# Results for crystals of three elements: formation energy, mean nearest-neighbour distance and density

This table contains formation energy, mean nearest-neighbour distance and density of 10 crystals of three elements. The values come from MACE-MPA-0+D3(BJ) calculations run in MACE 0.3.16.

```
crystal,structure,formation energy (eV/atom),mean nearest-neighbour distance (Å),density (g/cm³)
LuAl3O6,R3,-3.3575,1.90,6.12
ZrHfO4,Pmmn,-3.6605,2.07,8.18
KNbO3,Amm2,-2.6587,2.09,4.47
LuYO3,R3c,-3.8358,2.19,7.42
CsRbO2,Pmmm,-1.2301,2.21,4.19
ZnSnAs2,I-42d,-0.1505,2.50,5.48
Sn5Se2S8,P-3m1,-0.5172,2.60,4.84
Cd4HgSe5,P6_3mc,-0.5025,2.66,5.96
LiAuI4,P2_1/c,-0.7509,2.72,6.11
Au2ICl,P4mm,-0.0812,2.84,9.18
```

Mean nearest-neighbour distance and formation energy tend to move together here. Crystals with a larger mean nearest-neighbour distance mostly show a higher formation energy. Compared with ZnSnAs2, LiAuI4 has a larger mean nearest-neighbour distance (2.72 Å against 2.50 Å) but a lower formation energy (−0.7509 eV/atom against −0.1505 eV/atom), contrary to the tendency. The formation energy ranges from −3.8358 eV/atom for LuYO3 to −0.0812 eV/atom for Au2ICl.